### Computed Poisson's ratio and mean nearest-neighbour distance for crystals of two elements

For 11 crystals of two elements, the table gives the Poisson's ratio and mean nearest-neighbour distance. These are calculated values, obtained with revPBE in the unnamed plane-wave code.

| crystal | Poisson's ratio | mean nearest-neighbour distance (Å) |
|---|---|---|
| ZrIr3 (Cu3Au type) | 0.2607 | 2.82 |
| HfIr3 (Cu3Au type) | 0.2631 | 2.82 |
| ScIr3 (Cu3Au type) | 0.2961 | 2.80 |
| TaIr3 (Cu3Au type) | 0.2318 | 2.78 |
| FeIr3 (Cu3Au type) | 0.2606 | 2.72 |
| InN (rock salt) | 0.2484 | 2.37 |
| ZrN (rock salt) | 0.2506 | 2.31 |
| NbN (rock salt) | 0.3223 | 2.22 |
| TaN (rock salt) | 0.3541 | 2.22 |
| TiN (rock salt) | 0.2217 | 2.13 |
| CrN (rock salt) | 0.2639 | 2.09 |

The Poisson's ratio and the mean nearest-neighbour distance do not show any clear connection across these crystals.